## Computed minimum direct gaps across crystals of space group C2

We report the minimum direct gaps of 8 crystals of space group C2, calculated at the PBEsol level with VASP. The mean atomic mass comes from the formula alone and needs no calculation.

| crystal | minimum direct gap (eV) | mean atomic mass (u) |
|---|---|---|
| ZrHfO4 | 4.75 | 56 |
| Hf2SnO6 | 3.68 | 64 |
| ZnAl4CdSe8 | 2.07 | 66 |
| MgZnO2 | 1.83 | 30 |
| Ga2CdSe2S2 | 1.66 | 68 |
| AlGa2P3 | 1.51 | 43 |
| CaMgZn2Sn2Se8 | 1.31 | 76 |
| Al3InAs2N2 | 1.14 | 47 |

At the two ends of the minimum direct gap range sit ZrHfO4, with 4.75 eV, and Al3InAs2N2, with 1.14 eV. In this table, the mean atomic mass and the minimum direct gap show no clear relation.